We report here the minimum direct gaps of 11 crystals that contain aluminium, as calculated at the PBE+D3 level in GPAW. The structures were not relaxed in this step but had already been optimised with PBEsol. The mean atomic mass is not a calculated quantity but follows directly from the chemical formula.

```
crystal,mean atomic mass (u),minimum direct gap (eV)
Al2In4Sb3P3 (Cm),80.95,0.19
AlGaInSb3 (Cm),96.13,0.19
AlGaPN (Cm),35.42,0.34
Al2Ga3Sb5 (Imm2),87.19,0.58
AlGa2P3 (P6_3mc),43.23,1.68
KAlTe2 (I4/mcm),80.32,1.74
AlP (wurtzite),28.98,2.45
AlInO3 (R32),37.96,2.89
Al2GaInO6 (R3),33.45,3.11
AlAsO4 (I-4),27.65,4.48
AlHO2 (Pnma),15.00,6.08
```

The mean minimum direct gap is 4.14 eV for the 4 crystals that contain oxygen and 1.02 eV for those that do not. In general, the minimum direct gap tends to be smaller where the mean atomic mass is higher. This tendency is not without exceptions. KAlTe2 has a higher mean atomic mass than AlGaPN (80.32 u against 35.42 u), yet its minimum direct gap is larger (1.74 eV against 0.34 eV).